# Degree of spin polarisation near the Fermi level, density of states near the Fermi level and net spin moment per atom of crystals that contain arsenic

The table below gives degree of spin polarisation near the Fermi level, density of states near the Fermi level and net spin moment per atom for 7 crystals that contain arsenic, calculated with r2SCAN using the unnamed plane-wave code. The atomic positions and cell shapes were taken from a prior relaxation with PBE. The mean atomic mass in the table is not a result of the calculations. It follows directly from the formula. Not every crystal here is known to be makeable. These calculations cannot show that, and some of the entries exist only on paper.

| crystal | structure | degree of spin polarisation (%) | DOS within 0.2 eV of the Fermi level (states/eV per atom) | net moment per atom (μB) | mean atomic mass (u) |
|---|---|---|---|---|---|
| Mn3Ni3AsP2 | P-6 | 19 | 0.58 | 1.1 | 53 |
| Ca3TiAs2C | P-6m2 | 13 | 0.51 | 0.2 | 47 |
| MnAs | NiAs type | 9 | 0.45 | 1.7 | 65 |
| AlFe6AsN2 | I-42m | 49 | 0.62 | 1.2 | 46 |
| Mn2AlAs | P2_1 | 17 | 0.51 | 1.2 | 53 |
| GdYAs2 | R-3m | 37 | 0.07 | 1.8 | 99 |
| FeMoAs2 | Pmn2_1 | 24 | 0.46 | 0.6 | 75 |

- AlFe6AsN2 has the highest degree of spin polarisation near the Fermi level in the table, at 49 %. The lowest degree of spin polarisation near the Fermi level belongs to MnAs, at 9 %.
- Sorting by density of states near the Fermi level does not put the crystals in any recognisable order of degree of spin polarisation near the Fermi level.
- The 3 crystals that contain manganese have a mean degree of spin polarisation near the Fermi level of 15 %. The others have a mean of 31 %.